**Summary of electron affinity, ionisation energy and minimum direct gap for films with (110) faces**

The following table contains calculated values of the electron affinity, ionisation energy and minimum direct gap for 10 films with (110) faces. The calculations were performed in GPAW 26.7.0 with MS2. All crystal structures had been relaxed with PBEsol before the present calculations were made.

```
crystal        crystal structure    film  electron affinity (eV)  ionisation energy (eV)  minimum direct gap (eV)
Cs2SiF6(110)               Fm-3m   9.4 Å                    1.04                    8.05                    7.016
CsLi2Cl3(110)               Cmcm   7.3 Å                    1.10                    7.16                    6.066
GeS2(110)                  I-42d   9.8 Å                    4.52                    6.88                    2.361
GaN(110)             zinc blende   7.9 Å                    4.16                    5.89                    1.867
CsCl(110)              rock salt  14.6 Å                    0.82                    5.69                    4.871
GaP(110)             zinc blende   5.8 Å                    5.08                    5.63                    0.942
GaCuSe2(110)               I-42d   4.0 Å                    3.55                    5.62                    2.128
LiAgCl2(110)              P4/mmm   5.3 Å                    3.40                    5.45                    3.076
GaAs(110)            zinc blende  10.0 Å                    4.26                    5.11                    1.373
InAs(110)            zinc blende  12.9 Å                    4.21                    5.01                    0.805
```

As a rule, though not without exceptions, the crystals with the larger electron affinity are those with the smaller minimum direct gap. The tendency is not followed by GeS2(110) and GaN(110). Here GeS2(110) has the larger electron affinity, 4.52 eV compared with 4.16 eV, while its minimum direct gap of 2.361 eV is larger than the value of 1.867 eV for GaN(110). Averaged over the 3 crystals that contain caesium, the electron affinity is 0.99 eV. For the others, the average is 4.17 eV.